The following table reports calculated density and volume per atom for 10 crystals of two elements, obtained with PBEsol in VASP 6.6.1.

| crystal | structure | density (g/cm³) | volume per atom (Å³) |
|---|---|---|---|
| Cs2Se | antifluorite | 4.002 | 47.689 |
| Cs2O | rutile | 4.514 | 34.557 |
| Si3Sn5 | Cm | 4.894 | 28.749 |
| Si11Ge3 | Imm2 | 3.040 | 20.557 |
| Mg3Au | P6_3/mmc | 5.644 | 19.849 |
| Al3Pt | Cmmm | 7.667 | 14.945 |
| RuMo | C2 | 11.399 | 14.351 |
| Ti3Cu4 | I4/mmm | 7.008 | 13.466 |
| Ta3C2 | P-3m1 | 14.892 | 12.642 |
| CoRu | Cmmm | 10.761 | 12.345 |

A higher density is, for most of the crystals, accompanied by a smaller volume per atom. For Cs2O and Si11Ge3 the trend is reversed: Cs2O has the higher density of the two (4.514 g/cm³ against 3.040 g/cm³), while its volume per atom is larger (34.557 Å³ against 20.557 Å³). Because density is the ratio of mean atomic mass to volume per atom, Cs2O can be denser than Si11Ge3 while having the larger volume per atom. Its atoms are heavier on average (93.94 u compared with 37.63 u), and this fully explains the difference.